For 7 potassium-doped crystals, the maximum gap near the Fermi level and substitution energy were calculated with PBE using Quantum ESPRESSO 7.5, and the results are collected below.

\begin{tabular}{lrrrr}
\hline
crystal & crystal structure & defect & max. gap near the Fermi level (eV) & substitution energy (eV) \\
\hline
BaSnO3 & cubic perovskite & K-doped, cell of 40 atoms & 0.46 & 4.2 \\
BaTiO3 & R3m & K-doped, −1\% biaxial strain in the (0001) plane, cell of 35 atoms & 2.55 & 4.2 \\
BaF2 & fluorite & K-doped, cell of 24 atoms & 6.71 & 6.5 \\
Sr2LaFeO6 & R-3 & K-doped, cell of 30 atoms & 0.69 & 3.9 \\
Sr2HfTiO6 & I4/m & K-doped, cell of 30 atoms & 2.71 & 4.3 \\
Ba3Zr2HfO9 & P4/mmm & K-doped, cell of 30 atoms & 3.34 & 4.1 \\
Cs2NaInF6 & Fm-3m & K-doped, cell of 40 atoms & 5.33 & 0.0 \\
\hline
\end{tabular}

The substitution energy is highest for K-doped BaF2, at 6.5 eV, and lowest for K-doped Cs2NaInF6, at 0.0 eV. Within these crystals, the maximum gap near the Fermi level gives little guide to the substitution energy. Grouping the crystals by whether they contain barium gives a mean substitution energy of 4.8 eV for the 4 that do and 2.7 eV for the others.

The defects are neutral, and their energies refer to atoms exchanged with the pure elements.